# Computed electron affinity, band gap and ionisation energy, films that contain iodine

Calculations with PBEsol in GPAW 26.7.0 gave the electron affinity, band gap and ionisation energy shown below for 12 films that contain iodine.

```
crystal           crystal structure                     film  electron affinity (eV)  band gap (eV)  ionisation energy (eV)
KI(001)                   rock salt                   17.5 Å                   1.751          3.967                     5.7
Cs2RbI3(110)                 I4/mmm                    3.8 Å                   1.494          3.917                     5.4
Na3Li3I2Cl4(110)               P2/m                    3.5 Å                   2.457          3.796                     6.3
Cs3I2Br(110)                 P4/mmm                    6.3 Å                   1.437          3.699                     5.1
Cs5I2Cl3(110)                     –   14 Å, I at the surface                   1.732          3.306                     5.0
Na4H2ICl(11-20)                   –    7 Å, I at the surface                   1.973          3.288                     5.3
CsTlICl(110)                   P4mm                    6.8 Å                   1.657          3.240                     4.9
Na3Li2I5(110)                     –  11 Å, Li at the surface                   2.758          3.168                     5.9
Cd2PI(11-20)                    R3m                    4.3 Å                   3.466          2.238                     5.7
In3Tl2I5(001)                     –  12 Å, Tl at the surface                   3.559          1.475                     5.0
LuCuIN(11-20)                  P3m1                    7.4 Å                   2.632          1.398                     4.0
Ag3IBr2(110)                 I4/mmm                    8.7 Å                   4.406          0.837                     5.2
```

The extremes of band gap are 3.967 eV for KI(001) and 0.837 eV for Ag3IBr2(110). Most crystals with a larger electron affinity show a smaller band gap. Na3Li3I2Cl4(110) departs from the tendency relative to CsTlICl(110): a larger electron affinity (2.457 eV against 1.657 eV) with a larger band gap (3.796 eV against 3.240 eV).